# Sulfur vacancies, with calculated gap between filled and empty levels and maximum shift of a host atom

This table holds calculated gap between filled and empty levels and maximum shift of a host atom for 9 sulfur vacancies. The method was r2SCAN, and the unnamed program.

| crystal | crystal structure | defect | gap between filled and empty levels (eV) | max. shift of a host atom (Å) |
|---|---|---|---|---|
| Y2CS | R-3m | S vacancy, cell of 27 atoms | 0.03 | 0.0 |
| Cd2SnS3 | P-3m1 | S vacancy (next to 3 Cd and 3 Sn), cell of 23 atoms | 0.04 | 0.3 |
| W2MoSeS5 | – | S vacancy (site 3 of 5), sheet, cell of 26 atoms | 0.94 | 0.1 |
| Cr2CdS4 | spinel | S vacancy, cell of 27 atoms | 0.99 | 0.9 |
| Cd3SeS2 | P3m1 | S vacancy (site 1 of 2), cell of 53 atoms | 1.50 | 0.8 |
| Ga2TeS2 | I4_1md | S vacancy, cell of 39 atoms | 1.85 | 1.0 |
| CdS | R3m | S vacancy, −0.75% biaxial strain in the (111) plane, cell of 31 atoms | 2.14 | 0.6 |
| MgZn5S6 | Cm | S vacancy (site 1 of 6), cell of 35 atoms | 2.43 | 0.6 |
| MgZnCd2S4 | Pm | S vacancy (next to 3 Cd and 1 Mg), cell of 31 atoms | 2.55 | 1.1 |

A larger gap between filled and empty levels mostly goes together with a larger maximum shift of a host atom in this table. Compared with the S vacancy in Cr2CdS4, the S vacancy in CdS has a larger gap between filled and empty levels, 2.14 eV against 0.99 eV. Its maximum shift of a host atom, however, is smaller: 0.6 Å against 0.9 Å.